### The substitution energy and change in volume per atom of point defects in crystals that contain gallium

Using UPET 0.3.1 at the PET-OMat-S level, we obtain the substitution energy and change in volume per atom for 9 point defects in crystals that contain gallium. The table below summarizes them.

| crystal | crystal structure | defect | substitution energy (eV) | change in volume (%) |
|---|---|---|---|---|
| GaP | zinc blende | Te-doped, cell of 32 atoms | 0.71 | 2.526 |
| Al2Ga2As3P | Pm | Zn-doped, cell of 32 atoms | 0.35 | −0.067 |
| Al5Ga2InN8 | P-42m | Hg-doped, cell of 32 atoms | 6.74 | 3.465 |
| AlGa2As2P | I-4m2 | Si-doped, cell of 30 atoms | 1.16 | −0.363 |
| Mg2ScGa3O8 | Cm | Ge-doped, cell of 28 atoms | 1.64 | 0.410 |
| GaN | zinc blende | As-doped, cell of 54 atoms | 3.26 | 3.062 |
| Ga5InBAs7 | R3m | Sn-doped, cell of 56 atoms | 0.20 | 0.216 |
| Ga3AlN4 | P3m1 | Si-doped, cell of 32 atoms | 6.92 | 5.561 |
| Ga3Te4 | Fd-3m | Sn-doped, cell of 28 atoms | 0.09 | 1.931 |

The table shows a general tendency for the substitution energy to rise as the change in volume per atom rises. One exception concerns Sn-doped Ga3Te4 and Si-doped AlGa2As2P: Sn-doped Ga3Te4 has the larger change in volume per atom, 1.931 % compared with −0.363 %, but its substitution energy, 0.09 eV, is lower than the 1.16 eV of Si-doped AlGa2As2P. A mean change in volume per atom of 4.029 % characterizes the 3 crystals that contain nitrogen, compared with 0.775 % for the others. Si-doped Ga3AlN4 shows the largest change in volume per atom in the table (5.561 %), while Si-doped AlGa2As2P shows the smallest (−0.363 %).

The calculations treat the defects as neutral and take the pure elements as the source and sink of the exchanged atoms.